We calculated the change in volume per atom, maximum atomic spin moment and distance to the site's neighbours of 11 point defects in crystals that contain zinc with r2SCAN in the unnamed plane-wave code. The table collects the results.

| crystal | crystal structure | defect | change in volume (%) | max. spin moment of an atom (μB) | mean distance to neighbours (Å) |
|---|---|---|---|---|---|
| Zn2CuAs2O8 | P-1 | 12.5% N | 0.93 | 0.693 | 1.793 |
| Sr2ZnMoO6 | I4/m | V-doped, cell of 40 atoms | -1.50 | 0.094 | 1.881 |
| ZnF2 | Pbcn | 25% Cu | -0.52 | 0.788 | 2.029 |
| ZnSiO3 | R-3 | In-doped, cell of 40 atoms | 3.76 | 0.101 | 2.101 |
| ZnCr2O4 | I4_1/amd | P-doped, cell of 28 atoms | 3.84 | 2.450 | 2.247 |
| ZnAg2SiS4 | Pc | Cu-doped, cell of 32 atoms | -0.73 | 0.292 | 2.293 |
| MnZn4Se5 | R3m | Al-doped, cell of 30 atoms | -0.97 | 4.159 | 2.415 |
| ZnTe | wurtzite | 5.56% Fe | 0.04 | 3.433 | 2.639 |
| Mg2ZnSe2S | I-4m2 | 20% As | 1.91 | 0.332 | 2.691 |
| ZnAg2SiTe4 | I-4 | I-doped, cell of 40 atoms | 1.19 | 0.294 | 2.921 |
| ZnAg2I4 | Pmn2_1 | Bi-doped, cell of 28 atoms | 1.87 | 0.441 | 3.160 |

Of all entries, Al-doped MnZn4Se5 has the largest maximum atomic spin moment and V-doped Sr2ZnMoO6 the smallest maximum atomic spin moment, with 4.159 μB and 0.094 μB. The data show no clear connection between the maximum atomic spin moment and the distance to the site's neighbours. For Cu-doped ZnAg2SiS4 and I-doped ZnAg2SiTe4, the maximum atomic spin moment is almost the same (0.292 μB, 0.294 μB), while the distance to the site's neighbours differs clearly (2.293 Å, 2.921 Å). For the 3 crystals that contain silicon, the mean maximum atomic spin moment is 0.229 μB, compared with 1.549 μB for the rest.